The density and mean nearest-neighbour distance shown here for 16 crystals that contain phosphorus were not measured but calculated, with SevenNet-0 as implemented in SevenNet 0.13.0. The mean atomic mass required no calculation of the crystal and was obtained from the formula alone.

```
crystal      structure  density (g/cm³)  mean nearest-neighbour distance (Å)  mean atomic mass (u)
In4Sb2AsP           Pc            5.218                                2.676                   101
CdSnSbP            R3m            5.165                                2.662                    96
Ta2AsP            Imm2           11.497                                2.556                   117
AlInAsP         Pmn2_1            4.174                                2.468                    62
AlGaIn2AsP3         Cm            4.271                                2.446                    62
Ga3InAs2P2        Fmm2            4.754                                2.439                    67
In6P5N            C222            4.875                                2.431                    71
Al2Ga2As3P        Fmm2            4.075                                2.426                    56
AlGa2InP4           Cm            3.797                                2.404                    51
Al4SbP3            R3m            2.961                                2.399                    40
LiIr6P4          P-6m2           13.501                                2.396                   117
Al2Ga2AsP3        Fmm2            3.488                                2.394                    45
Ga8SbP7             Cm            4.290                                2.388                    56
Zr7P4O8            P-1            4.727                                2.200                    47
AlBP2            P-4m2            2.615                                2.110                    25
GaPN2O              Cm            3.914                                1.662                    29
```

On the whole, the mean atomic mass increased with the density, so that crystals with a higher density mostly had a higher mean atomic mass. An exception to this tendency was Zr7P4O8: its density was higher than that of AlInAsP (4.727 g/cm³ against 4.174 g/cm³), yet its mean atomic mass was lower (47 u against 62 u). AlInAsP was less dense than Zr7P4O8 even though its atoms were heavier. The explanation was the volume per atom, which was 24.63 Å³ for AlInAsP compared with 16.46 Å³ for Zr7P4O8. The calculations themselves did not show that all the crystals were attainable, and some were known only as theoretical structures.